## Computed band gaps for a set of crystals of four elements

Listed here are 6 crystals of four elements together with their band gaps, as calculated in the unnamed plane-wave code at the PBE0+D4 level. These calculations start from structures that had already been relaxed with PBE. The mean atomic mass is not a calculated result but follows directly from the formula.

```
crystal,mean atomic mass (u),band gap (eV)
InGaZnO4 (R3m),44.85,3.48
LiIn2CuS4 (I-4),53.55,2.52
ZnCdSeS (Pmm2),72.21,2.55
Zn2Cd4TeS5 (P3m1),72.36,1.77
LiIn2CuSe4 (I-4),77.00,2.01
LiIn2CuTe4 (I-4),101.32,1.99
```

- Crystals with a larger band gap generally have a lower mean atomic mass, though not without exception.
- ZnCdSeS and LiIn2CuS4 run against this trend. The band gap of ZnCdSeS is larger (2.55 eV versus 2.52 eV), while its mean atomic mass is higher (72.21 u versus 53.55 u).
- A similar band gap does not guarantee a similar mean atomic mass: LiIn2CuSe4 and LiIn2CuTe4 have a band gap of 2.01 eV and 1.99 eV, but a mean atomic mass of 77.00 u and 101.32 u.
- Of the crystals listed, InGaZnO4 has the largest band gap (3.48 eV) and Zn2Cd4TeS5 the smallest (1.77 eV).

Whether each of these crystals can actually be made is not settled by such calculations. Some are known only on paper.